## Data for crystals that contain calcium: band gap, mean nearest-neighbour distance and density

The following table contains calculated values of the band gap, mean nearest-neighbour distance and density for 10 crystals that contain calcium. The calculations were carried out in VASP 6.6.1 with r2SCAN+rVV10. Unlike the other columns, the mean atomic mass was not calculated but derived from the formula.

```
crystal      structure  mean atomic mass (u)  band gap (eV)  mean nearest-neighbour distance (Å)  density (g/cm³)
CaC2               P-1                    21            1.6                               1.6937              2.2
CaIr2      cubic Laves                   142            0.0                               2.8129             13.2
Ca3H2I4         I4/mmm                    70            2.7                               2.6427              3.0
CaSe         rock salt                    60            2.5                               2.9599              3.8
CaLi2GeO4        I-42m                    24            4.9                               1.8996              3.7
Ca3SbAs          Pm-3m                    63            1.0                               2.9563              3.2
CaPt2      cubic Laves                   143            0.0                               2.8558             12.8
Ca3PN            Pm-3m                    33            1.1                               2.5440              2.6
CaTiO3             R3m                    27            2.6                               2.0039              3.9
CaPd2      cubic Laves                    84            0.0                               2.8599              7.5
```

In this set, the mean nearest-neighbour distance is largest for CaSe and smallest for CaC2, with values of 2.9599 Å and 1.6937 Å. As a rule, the crystals with the larger mean nearest-neighbour distance are also those with the higher mean atomic mass. CaSe and CaIr2 run against this tendency. Although CaSe has the larger mean nearest-neighbour distance (2.9599 Å, compared with 2.8129 Å for CaIr2), its mean atomic mass of 60 u is lower than the 142 u of CaIr2.